12 crystals that contain rhodium listed. Their shortest interatomic distances were calculated with PBEsol, run in the unnamed plane-wave code. Not computed: mean atomic mass. It is fixed by the formula.

```
crystal      structure  mean atomic mass (u)  shortest distance (Å)
Rb2LiRhF6        Fm-3m                 39.48                   1.99
BeRh         CsCl type                 55.96                   2.38
RhB          NiAs type                 56.86                   2.04
Rh2S3      tetradymite                 60.40                   2.25
RhSi              Pnma                 65.50                   2.41
Mn3Rh       Cu3Au type                 66.93                   2.51
Rh3Si2           P-3m1                 72.98                   2.38
Rh2Si             Pnma                 77.97                   2.40
FeRh         CsCl type                 79.38                   2.57
ZnRh         CsCl type                 84.14                   2.58
Sn2Rh3S2          R-3m                 87.18                   2.29
MoRh              Pmma                 99.43                   2.69
```

Shortest interatomic distance runs from 1.99 Å for Rb2LiRhF6 up to 2.69 Å for MoRh. Most crystals here follow one pattern. The higher the mean atomic mass, the larger the shortest interatomic distance. A few break it. Sn2Rh3S2 is an exception with respect to Mn3Rh. Its mean atomic mass is higher (87.18 u against 66.93 u), but its shortest interatomic distance is smaller (2.29 Å against 2.51 Å).